Antimony-doped crystals that contain germanium: change in volume per atom and distance to the site's neighbours

The table below gives the change in volume per atom and distance to the site's neighbours of 7 antimony-doped crystals that contain germanium, calculated with PBE in GPAW.

| crystal | crystal structure | defect | change in volume (%) | mean distance to neighbours (Å) |
|---|---|---|---|---|
| Ge7Sn | Pmm2 | Sb-doped, cell of 32 atoms | 1.0 | 2.69 |
| Si5Ge6Sn | P31m | Sb-doped, cell of 36 atoms | 1.6 | 2.69 |
| SiGe11 | P3m1 | Sb-doped, cell of 48 atoms | 1.7 | 2.69 |
| MgGeP2 | I-42d | Sb-doped, cell of 32 atoms | 1.9 | 2.70 |
| SiGe2 | C2/m | Sb-doped, cell of 24 atoms | 3.2 | 2.65 |
| Si6Ge5C | Pmm2 | Sb-doped, cell of 24 atoms | 3.4 | 2.60 |
| SiGe3O8 | Cmmm | Sb-doped, cell of 24 atoms | 5.7 | 2.03 |

If we sort the table by change in volume per atom, Sb-doped SiGe3O8 comes out on top with 5.7 % and Sb-doped Ge7Sn at the bottom with 1.0 %. Here change in volume per atom and distance to the site's neighbours tend to go in opposite directions: where the change in volume per atom is larger, the distance to the site's neighbours is mostly smaller. The tendency does not hold everywhere. Take Sb-doped MgGeP2 and Sb-doped Ge7Sn: Sb-doped MgGeP2 has the larger change in volume per atom, 1.9 % against 1.0 %, but its distance to the site's neighbours of 2.70 Å is larger than the 2.69 Å of Sb-doped Ge7Sn.